A table of work function and density of states near the Fermi level for films that contain gold

For 9 films that contain gold, the work function and density of states near the Fermi level were computed with rev-vdW-DF2 in CP2K, and the results appear in the table. The structures used here had first been relaxed with PBEsol.

| crystal | crystal structure | film | work function (eV) | DOS within 0.2 eV of the Fermi level (states/eV per atom) |
|---|---|---|---|---|
| Au5Pt2(311) | – | 9 Å, Pt at the surface | 5.7 | 0.6 |
| CuAu3(110) | P4/mmm | 8.1 Å | 5.3 | 0.3 |
| Al2Au5(311) | – | 9 Å, Al at the surface | 4.8 | 0.4 |
| Ag2Au5(311) | – | 9 Å, Ag at the surface | 4.7 | 0.3 |
| AgAu2Sn(11-20) | P-6m2 | 4.2 Å | 4.6 | 0.4 |
| CuAuSn2(010) | Pnnm | 10.9 Å | 4.5 | 0.4 |
| ZnAu(10-10) | NiAs type | 3.4 Å | 4.5 | 0.4 |
| InAu3BiSb(100) | P2_1/m | 14.8 Å | 4.4 | 0.4 |
| LiAuSn2(10-10) | P-3m1 | 7.5 Å | 3.7 | 0.3 |

No clear link between the work function and the density of states near the Fermi level emerged from these values. At one end of the range was Au5Pt2(311), with a work function of 5.7 eV. At the other was LiAuSn2(10-10), with 3.7 eV. For the 3 crystals that contain tin, the average work function was 4.3 eV. The remaining crystals averaged 4.9 eV.